## Crystals of two elements: calculated volume per atom and maximum zone-centre phonon frequency without LO shift

The table below lists the volume per atom and maximum zone-centre phonon frequency without LO shift of 10 crystals of two elements, all calculated with PET-OMat-S in UPET 0.3.1.

\begin{tabular}{lrr}
\hline
crystal & volume per atom (Å³) & max. phonon at Γ, no LO shift (cm⁻¹) \\
\hline
Ga2S3 (Cc) & 22.9 & 387.99 \\
MoSi2 (P6\_222) & 13.5 & 410.73 \\
Hg2Pd (P4/mmm) & 23.4 & 151.50 \\
CuSn (P4/nmm) & 19.2 & 168.09 \\
ScPt5 (P6/mmm) & 17.9 & 255.73 \\
In2Ni (P4/mmm) & 20.2 & 197.02 \\
SnC4 (R3m) & 9.5 & 1211.79 \\
CdTe (rock salt) & 28.9 & 65.42 \\
LaSi2 (P4\_132) & 22.2 & 407.92 \\
NiB (NiAs type) & 8.5 & 1106.16 \\
\hline
\end{tabular}

The volume per atom is largest for CdTe (28.9 Å³) and smallest for NiB (8.5 Å³). The maximum zone-centre phonon frequency without LO shift and the volume per atom broadly move in opposite directions: a higher maximum zone-centre phonon frequency without LO shift usually comes with a smaller volume per atom. Ga2S3 and CuSn go against this tendency: with a maximum zone-centre phonon frequency without LO shift of 387.99 cm⁻¹, Ga2S3 exceeds CuSn (168.09 cm⁻¹) in this respect, yet its volume per atom, 22.9 Å³, is larger than that of CuSn, 19.2 Å³. MoSi2 and LaSi2 have nearly the same maximum zone-centre phonon frequency without LO shift (410.73 cm⁻¹ and 407.92 cm⁻¹), yet their volume per atom differs clearly, 13.5 Å³ against 22.2 Å³.